The table lists the formation energy and band gap of 13 crystals of space group C2/m that contain silicon, calculated with PBEsol in Quantum ESPRESSO. The mean atomic mass was obtained from the formula of each crystal, not calculated.

```
crystal,mean atomic mass (u),formation energy (eV/atom),band gap (eV)
Zr2W3Si4,94,-0.108,0.0
Ni5Si3Ge2,52,-0.310,0.0
CrWSi4,58,-0.438,0.0
FeCoSi4,38,-0.465,0.0
CoNi4Si10,38,-0.485,0.0
Co3RuSi8,42,-0.493,0.0
Cu4SiSnO8,38,-1.196,0.0
Hf4SiGeN8,66,-1.200,0.9
Cd4SiSnO8,52,-1.514,0.3
Al2Ga2SiO8,27,-2.570,3.4
Sc2Ga2SiO8,30,-2.744,3.2
ScInSi2O7,30,-2.786,3.6
La2Si2O7,41,-3.251,4.6
```

Of all entries, Zr2W3Si4 has the highest formation energy, at -0.108 eV/atom, and La2Si2O7 the lowest formation energy, at -3.251 eV/atom. Across the table, a higher formation energy generally occurs with a smaller band gap. Hf4SiGeN8 runs against this trend: its formation energy is higher than that of Cd4SiSnO8 (-1.200 eV/atom against -1.514 eV/atom), yet its band gap is larger (0.9 eV against 0.3 eV). The mean formation energy is -2.344 eV/atom among the 6 crystals that contain oxygen and -0.500 eV/atom among the rest. Calculations of this kind do not show whether all of these crystals can be made. Some of them exist only on paper.